The following table gives calculated minimum optical phonon frequency and shear modulus for 16 crystals that contain sulfur. The calculations used PET-MAD-S 1.6 and were carried out with UPET. The mean atomic mass is not a calculated result. It follows directly from the chemical formula.

<table>
<tr><th>crystal</th><th>structure</th><th>min. optical phonon at Γ (cm⁻¹)</th><th>mean atomic mass (u)</th><th>shear modulus (GPa)</th></tr>
<tr><td>Cs6ZnSnS6</td><td>Cm</td><td>34.4</td><td>83.9</td><td>6.69</td></tr>
<tr><td>SnAs2S4</td><td>Pnma</td><td>13.9</td><td>56.7</td><td>8.27</td></tr>
<tr><td>KNa2S3</td><td>Amm2</td><td>57.5</td><td>30.2</td><td>10.84</td></tr>
<tr><td>Au2SnS3</td><td>Imm2</td><td>31.4</td><td>101.5</td><td>12.97</td></tr>
<tr><td>CdCu3SeS3</td><td>Amm2</td><td>43.2</td><td>59.8</td><td>14.10</td></tr>
<tr><td>MgZnPbS3</td><td>P3m1</td><td>60.9</td><td>65.5</td><td>14.40</td></tr>
<tr><td>Li2S3</td><td>Cmc2_1</td><td>64.1</td><td>22.0</td><td>15.38</td></tr>
<tr><td>Sn3Se2S</td><td>Immm</td><td>-102.9</td><td>91.0</td><td>15.89</td></tr>
<tr><td>Mg6TeSe2S3</td><td>P3m1</td><td>33.4</td><td>44.0</td><td>18.01</td></tr>
<tr><td>Mg5Cd3S8</td><td>Cmm2</td><td>54.4</td><td>44.7</td><td>18.74</td></tr>
<tr><td>Mg2Zn3Te4S</td><td>Cm</td><td>42.5</td><td>78.7</td><td>19.95</td></tr>
<tr><td>Li2AlInS4</td><td>I-4</td><td>113.9</td><td>35.5</td><td>21.14</td></tr>
<tr><td>Hf2Pt2SeS7</td><td>Cm</td><td>35.4</td><td>87.5</td><td>24.47</td></tr>
<tr><td>CdSnTeS</td><td>P4/mmm</td><td>-132.5</td><td>97.7</td><td>26.92</td></tr>
<tr><td>Zn4HgS5</td><td>I-4m2</td><td>24.9</td><td>62.2</td><td>27.96</td></tr>
<tr><td>B2CS</td><td>R3m</td><td>283.2</td><td>16.4</td><td>167.14</td></tr>
</table>

Of the crystals listed, B2CS has the highest shear modulus (167.14 GPa) and Cs6ZnSnS6 the lowest (6.69 GPa). No systematic connection between the shear modulus and the minimum optical phonon frequency is apparent in these data.

In the phonon tables, a negative frequency denotes an imaginary frequency, which indicates that the structure is not stable in the form given.